For 8 films with (110) faces, the table gives the ionisation energy and minimum direct gap as obtained from PBEsol calculations carried out with SIESTA. These calculations start from structures relaxed with r2SCAN, not with the method used for the properties themselves.

| crystal | crystal structure | film | ionisation energy (eV) | minimum direct gap (eV) |
|---|---|---|---|---|
| InAgSe2(110) | I-42d | 8.8 Å | 5.6 | 1.191 |
| HgCdTe2(110) | Pmc2_1 | 4.0 Å | 5.2 | 1.574 |
| AlAs(110) | zinc blende | 8.0 Å | 5.3 | 1.677 |
| SiC(110) | zinc blende | 12.3 Å, H-capped | 5.1 | 1.708 |
| BaO2(110) | I4/mmm | 16.0 Å | 2.8 | 2.145 |
| Cs2PtH3F3(110) | Fmm2 | 12.4 Å | 5.2 | 2.342 |
| SnC(110) | zinc blende | 3.6 Å, H-capped | 5.0 | 3.480 |
| K2NaAlF6(110) | Fm-3m | 11.5 Å | 7.3 | 5.798 |

For these crystals, the ionisation energy and the minimum direct gap appear to be unrelated. The minimum direct gap ranges from 1.191 eV for InAgSe2(110) to 5.798 eV for K2NaAlF6(110).